The following density and density of states near the Fermi level of 14 crystals that contain molybdenum were calculated with the unnamed plane-wave code at the PBEsol level.

```
crystal             density (g/cm³)  DOS within 0.2 eV of the Fermi level (states/eV per atom)
Ru4Mo3 (R-3m)                 11.54                                                       1.20
Pt2WMo5 (P-4m2)               14.33                                                       0.91
IrMo (R-3m)                   16.39                                                       0.79
Ga3Mo2 (P4/m)                  8.92                                                       0.60
TiNbAl5Mo (P4/mmm)             4.95                                                       0.59
TaNb2Mo3 (P4/mmm)             11.11                                                       0.58
Mo2GeC (P6_3/mmc)              8.81                                                       0.56
WMo2 (P-3m1)                  13.47                                                       0.55
WMo (Cmme)                    14.97                                                       0.55
W3Mo2 (I4/mmm)                15.88                                                       0.51
W3Mo (Cmmm)                   17.23                                                       0.50
AlIrWMo (Pmmm)                14.13                                                       0.48
Nb3MoN4 (Pmm2)                 8.70                                                       0.24
ReMoO6 (P4/mmm)                5.88                                                       0.16
```

No clear link between density of states near the Fermi level and density appears among these crystals. Mo2GeC and WMo have nearly the same density of states near the Fermi level (0.56 states/eV per atom and 0.55 states/eV per atom) but clearly different densities (8.81 g/cm³ and 14.97 g/cm³).